# Calculated maximum atomic spin moment and formation energy for crystals that contain barium

The table below lists the maximum atomic spin moment and formation energy of 18 crystals that contain barium, calculated with PBE in VASP.

```json
[
  {"crystal": "Ba2Mg17Co4", "structure": "I-42m", "max. spin moment of an atom (μB)": 0.00, "formation energy (eV/atom)": 0.078},
  {"crystal": "BaCo9P5", "structure": "P6_3/mmc", "max. spin moment of an atom (μB)": 0.00, "formation energy (eV/atom)": -0.634},
  {"crystal": "BaNi2AsP", "structure": "P4mm", "max. spin moment of an atom (μB)": 0.22, "formation energy (eV/atom)": -0.638},
  {"crystal": "BaCaV2O6", "structure": "P-6m2", "max. spin moment of an atom (μB)": 0.25, "formation energy (eV/atom)": -2.545},
  {"crystal": "Ba2ZnReO6", "structure": "Fm-3m", "max. spin moment of an atom (μB)": 0.73, "formation energy (eV/atom)": -2.146},
  {"crystal": "BaMn6Ni3P5", "structure": "P6_3/mmc", "max. spin moment of an atom (μB)": 0.91, "formation energy (eV/atom)": -0.544},
  {"crystal": "Ba3V2O7", "structure": "I4/mmm", "max. spin moment of an atom (μB)": 0.92, "formation energy (eV/atom)": -2.702},
  {"crystal": "Ba2Ca3Co9", "structure": "R3m", "max. spin moment of an atom (μB)": 1.57, "formation energy (eV/atom)": 0.217},
  {"crystal": "Ba2CoReO6", "structure": "Fm-3m", "max. spin moment of an atom (μB)": 2.31, "formation energy (eV/atom)": -2.057},
  {"crystal": "BaZnFeAs2", "structure": "Pnma", "max. spin moment of an atom (μB)": 2.40, "formation energy (eV/atom)": -0.529},
  {"crystal": "BaFe4B", "structure": "Pnma", "max. spin moment of an atom (μB)": 2.46, "formation energy (eV/atom)": 0.232},
  {"crystal": "Ba3FeHg10", "structure": "Pmm2", "max. spin moment of an atom (μB)": 2.53, "formation energy (eV/atom)": -0.286},
  {"crystal": "BaCo2P2O8", "structure": "R-3", "max. spin moment of an atom (μB)": 2.60, "formation energy (eV/atom)": -2.041},
  {"crystal": "BaCr4Bi12", "structure": "Immm", "max. spin moment of an atom (μB)": 3.15, "formation energy (eV/atom)": 0.089},
  {"crystal": "Ba4Cr2Cd3As6", "structure": "Cmcm", "max. spin moment of an atom (μB)": 3.83, "formation energy (eV/atom)": -0.587},
  {"crystal": "Ba4Mn2Cd3As6", "structure": "Cmcm", "max. spin moment of an atom (μB)": 4.00, "formation energy (eV/atom)": -0.626},
  {"crystal": "Ba2MnO3", "structure": "C2/c", "max. spin moment of an atom (μB)": 4.16, "formation energy (eV/atom)": -2.168},
  {"crystal": "BaSrDySbO6", "structure": "F-43m", "max. spin moment of an atom (μB)": 4.81, "formation energy (eV/atom)": -2.616}
]
```

The highest formation energy in the table is found for BaFe4B (0.232 eV/atom), and the lowest formation energy for Ba3V2O7 (−2.702 eV/atom). When formation energy is compared with maximum atomic spin moment, no clear pattern is found for these crystals. The maximum atomic spin moment of BaNi2AsP (0.22 μB) and that of Ba4Mn2Cd3As6 (4.00 μB) differ clearly, even though their formation energy is almost the same (−0.638 eV/atom and −0.626 eV/atom). When only the 7 crystals that contain oxygen are considered, the mean formation energy is −2.325 eV/atom. The rest average −0.293 eV/atom.